### Lattice parameter a and minimum direct gap across crystals with the cubic perovskite structure

Calculations with rSCAN in VASP supplied the lattice parameter a and minimum direct gap shown for the 14 crystals with the cubic perovskite structure in this table.

```
crystal  a (Å)  minimum direct gap (eV)
GeSnO3   4.011                    2.729
SrSnO3   4.061                    3.031
SrTiO3   3.907                    2.584
KNbO3    4.026                    2.422
TlPbI3   6.261                    1.583
BaSnO3   4.139                    1.962
KTaO3    3.992                    3.246
BaTiO3   4.003                    2.273
CaZrO3   4.108                    4.202
SrHfO3   4.099                    4.669
CaSnO3   4.017                    3.621
HfPbO3   4.115                    2.933
SrZrO3   4.144                    4.185
RbCdBr3  5.509                    1.868
```

The largest lattice parameter a in the set belongs to TlPbI3 (6.261 Å), and the smallest belongs to SrTiO3 (3.907 Å). Across these crystals, knowing the minimum direct gap says little about the lattice parameter a. Going down the group, the lattice parameter a rises without interruption, as the series CaSnO3 4.017 Å, SrSnO3 4.061 Å, BaSnO3 4.139 Å shows.